For 9 crystals of space group Im-3 that contain oxygen I computed the maximum atomic spin moment, formation energy and volume per atom with PBE+U in VASP 6.6.1. The table gives the results.

```json
[
  {"crystal": "NaTi4Ni3O12", "max. spin moment of an atom (μB)": 1.7, "formation energy (eV/atom)": -2.57, "volume per atom (Å³)": 10.4},
  {"crystal": "LiCr4Co3O12", "max. spin moment of an atom (μB)": 2.8, "formation energy (eV/atom)": -1.81, "volume per atom (Å³)": 9.9},
  {"crystal": "CaCr7O12", "max. spin moment of an atom (μB)": 3.1, "formation energy (eV/atom)": -2.28, "volume per atom (Å³)": 10.4},
  {"crystal": "YMn4Cu3O12", "max. spin moment of an atom (μB)": 3.7, "formation energy (eV/atom)": -1.84, "volume per atom (Å³)": 10.2},
  {"crystal": "YMn4Pd3O12", "max. spin moment of an atom (μB)": 3.8, "formation energy (eV/atom)": -1.79, "volume per atom (Å³)": 10.7},
  {"crystal": "MgMn3Cr4O12", "max. spin moment of an atom (μB)": 4.0, "formation energy (eV/atom)": -2.18, "volume per atom (Å³)": 10.3},
  {"crystal": "BaMn3Cr4O12", "max. spin moment of an atom (μB)": 4.0, "formation energy (eV/atom)": -2.27, "volume per atom (Å³)": 10.8},
  {"crystal": "Mn3AgRu4O12", "max. spin moment of an atom (μB)": 4.2, "formation energy (eV/atom)": -1.50, "volume per atom (Å³)": 10.9},
  {"crystal": "CaMn3Sn4O12", "max. spin moment of an atom (μB)": 4.6, "formation energy (eV/atom)": -2.16, "volume per atom (Å³)": 12.4}
]
```

The volume per atom ranges from 9.9 Å³ for LiCr4Co3O12 to 12.4 Å³ for CaMn3Sn4O12. In general, where the maximum atomic spin moment is larger, the volume per atom tends to be larger too. An exception to this tendency: YMn4Cu3O12 has a maximum atomic spin moment of 3.7 μB, above the 1.7 μB of NaTi4Ni3O12, but its volume per atom (10.2 Å³) is smaller than that of NaTi4Ni3O12 (10.4 Å³).